Computed values for crystals of space group R-3: elastic constant C33, elastic constant C12 and mean nearest-neighbour distance

Below are the elastic constant C33, elastic constant C12 and mean nearest-neighbour distance of 6 crystals of space group R-3. None of these numbers comes from experiment. They were all calculated in VASP at the PBE level.

<table>
<tr><th>crystal</th><th>C33 (GPa)</th><th>C12 (GPa)</th><th>mean nearest-neighbour distance (Å)</th></tr>
<tr><td>ScAlO3</td><td>318</td><td>158.61</td><td>1.928</td></tr>
<tr><td>MgSnO3</td><td>221</td><td>113.90</td><td>2.064</td></tr>
<tr><td>Zr8O13</td><td>203</td><td>110.91</td><td>2.107</td></tr>
<tr><td>CaSnO3</td><td>165</td><td>109.79</td><td>2.130</td></tr>
<tr><td>TaPb2BiO6</td><td>145</td><td>94.31</td><td>2.166</td></tr>
<tr><td>Si</td><td>138</td><td>39.02</td><td>2.366</td></tr>
</table>

The elastic constant C12 and the mean nearest-neighbour distance put these crystals in opposite orders. This holds for every crystal in the table. Which crystal has the largest mean nearest-neighbour distance? It is Si, at 2.366 Å. The smallest belongs to ScAlO3, at 1.928 Å.